I calculated the volume per atom, formation energy and density of 8 crystals of space group P3m1 that contain tin with PBEsol, using the unnamed plane-wave code, and collect the results in the table below. Unlike the other columns, the mean atomic mass is not a result of the calculations but is fixed by the formula.

```
crystal     mean atomic mass (u)  volume per atom (Å³)  formation energy (eV/atom)  density (g/cm³)
Si6Ge7Sn2C                 57.90                 21.37                        0.24              4.5
SiGe2Sn                    73.01                 24.90                        0.09              4.9
CdSn2Se2S                  89.97                 24.13                       -0.45              6.2
SnSbCl                     91.97                 29.55                       -0.18              5.2
Si3Ge3Sn2                  67.45                 24.43                        0.10              4.6
Si4Ge5Sn2C                 60.41                 21.55                        0.33              4.7
CdHgSnSe3                 111.44                 31.07                       -0.28              6.0
GeSn2Se2S                  83.34                 23.93                       -0.38              5.8
```

As a rule, though not without exception, a crystal with a higher density has a lower formation energy here. An exception is Si4Ge5Sn2C: its density of 4.7 g/cm³ is higher than that of Si6Ge7Sn2C (4.5 g/cm³), but its formation energy is higher, 0.33 eV/atom compared with 0.24 eV/atom.